The following table holds the mean nearest-neighbour distance and surface energy of 13 films with (111) faces. The values come from calculations in VASP with PBE.

```
crystal,crystal structure,film,mean nearest-neighbour distance (Å),surface energy (J/m²)
Be2B(111),antifluorite,13.2 Å,1.96,1.91
Co(111),Fd-3m,13.2 Å,2.39,2.38
Ni3Si(111),Cu3Au type,4.0 Å,2.42,1.81
Li2S(111),antifluorite,6.6 Å,2.43,0.33
Ni(111),fcc,12.2 Å,2.47,1.91
GaNi3(111),Cu3Au type,8.3 Å,2.49,1.58
Ni3Pt(111),Cu3Au type,6.3 Å,2.54,1.76
CoPd3(111),Cu3Au type,6.7 Å,2.66,1.36
AuPt3(111),Cu3Au type,4.6 Å,2.78,1.28
PdPt3(111),Cu3Au type,6.9 Å,2.78,1.52
InAg3(111),Cu3Au type,4.9 Å,2.99,0.56
AuBi2(111),fluorite,8.2 Å,3.04,0.41
CeSn3(111),Cu3Au type,5.4 Å,3.19,0.66
```

The surface energy ranges from 0.33 J/m² for Li2S(111) to 2.38 J/m² for Co(111). In most cases, a larger mean nearest-neighbour distance goes with a lower surface energy. The tendency does not hold for PdPt3(111) compared with Li2S(111). Although the mean nearest-neighbour distance of PdPt3(111) is larger, at 2.78 Å against 2.43 Å, its surface energy of 1.52 J/m² is higher than the 0.33 J/m² of Li2S(111). Ni3Si(111) and Li2S(111) have nearly the same mean nearest-neighbour distance (2.42 Å and 2.43 Å) but clearly different surface energies (1.81 J/m² and 0.33 J/m²).